### A comparison of Young's modulus, Debye temperature and maximum zone-centre phonon frequency without LO shift in crystals that contain gallium

The table gives calculated values of the Young's modulus, Debye temperature and maximum zone-centre phonon frequency without LO shift for 7 crystals that contain gallium. The calculations were done in the unnamed plane-wave code with PBEsol.

```
crystal            Young's modulus (GPa)  elastic Debye temperature (K)  max. phonon at Γ, no LO shift (cm⁻¹)
LuAl2GaO6 (R3)                    240.41                          579.5                                 693.7
AlGa2Au3O6 (C2/m)                 172.02                          371.0                                 672.5
NbGaO4 (I-4m2)                    132.31                          445.8                                 665.5
AlGaS3 (R-3)                      107.21                          428.0                                 394.6
AlGaIn4P6 (P3m1)                   91.07                          330.1                                 432.0
MgGaInSe4 (R3m)                    42.88                          205.3                                 319.2
GaPSe2S2 (C2)                      37.38                          231.1                                 525.2
```

Among these crystals, the maximum zone-centre phonon frequency without LO shift is highest for LuAl2GaO6 (693.7 cm⁻¹) and lowest for MgGaInSe4 (319.2 cm⁻¹). The maximum zone-centre phonon frequency without LO shift and the Young's modulus seem to follow each other: in most cases, a crystal with a higher maximum zone-centre phonon frequency without LO shift also has a higher Young's modulus. An exception is GaPSe2S2: its maximum zone-centre phonon frequency without LO shift is higher than that of AlGaS3 (525.2 cm⁻¹ against 394.6 cm⁻¹), yet its Young's modulus is lower (37.38 GPa against 107.21 GPa). A mean maximum zone-centre phonon frequency without LO shift of 677.2 cm⁻¹ is found for the 3 crystals that contain oxygen, while the other crystals have a mean of 417.8 cm⁻¹.